The band gaps of 11 crystals that contain sulfur appear in the table that follows. They come from calculations with HSE06@PBE, carried out in GPAW. All geometries were taken from earlier relaxations with PBEsol. We should add that the mean atomic mass comes from the formula of each crystal rather than from the calculations.

\begin{tabular}{lrr}
\hline
crystal & band gap (eV) & mean atomic mass (u) \\
\hline
Pb5SeS4 (Immm) & 0.6 & 124.32 \\
InTlS2 (I4/mcm) & 1.3 & 95.83 \\
MgHg2PbS4 (P3m1) & 1.3 & 95.12 \\
Lu2ZnS4 (spinel) & 1.6 & 77.65 \\
SnSeS (Cm) & 1.1 & 76.58 \\
BeCd2HgS4 (Pmm2) & 1.9 & 70.33 \\
CsRbSCl6 (P4/nmm) & 3.0 & 51.46 \\
Ga2CS (P3m1) & 2.0 & 45.88 \\
LiGaS2 (P2\_1) & 3.5 & 35.20 \\
KLiS (P4/nmm) & 4.3 & 26.03 \\
NaLiS2 (P-6m2) & 2.2 & 23.51 \\
\hline
\end{tabular}

The band gap and the mean atomic mass broadly move in opposite directions: the crystals with a larger band gap are, for the most part, those with a lower mean atomic mass. Compare LiGaS2 with NaLiS2: LiGaS2 has the larger band gap, 3.5 eV as against 2.2 eV, and yet its mean atomic mass (35.20 u) is higher than that of NaLiS2 (23.51 u). The 3 crystals that contain lithium have a mean band gap of 3.3 eV, while the others average 1.6 eV.